This table covers 10 single layers that contain tellurium. The band gap, ionisation energy and electron affinity shown for each were calculated with r2SCAN, with GPAW 26.7.0 as the code.

```
crystal       band gap (eV)  ionisation energy (eV)  electron affinity (eV)
Hf4Te7S                0.22                     4.9                    4.71
TiPt2TeSe4S            0.22                     5.0                    4.77
Ga2Te3                 0.45                     4.8                    4.37
As2Te3                 0.62                     4.8                    4.21
YTe2I2                 1.26                     5.8                    4.56
W2MoTe2Se2S2           1.48                     5.3                    3.80
AlGaTe2                1.65                     5.2                    3.53
GaIn5Te6               1.85                     5.6                    3.80
GaIn5Te3Se3            1.86                     5.8                    3.98
Ga8Te2Se5S             2.24                     5.9                    3.67
```

The band gap and the ionisation energy mostly move together here. A crystal with a larger band gap usually also has a higher ionisation energy. For As2Te3 against TiPt2TeSe4S it works the other way: the larger band gap belongs to As2Te3 (0.62 eV against 0.22 eV), but the ionisation energy of As2Te3 is lower (4.8 eV against 5.0 eV). We see this again when comparing AlGaTe2 with YTe2I2. The band gap is 1.65 eV for AlGaTe2 and 1.26 eV for YTe2I2, and the ionisation energy is 5.2 eV and 5.8 eV respectively, so AlGaTe2 combines the larger band gap with the lower ionisation energy of the two.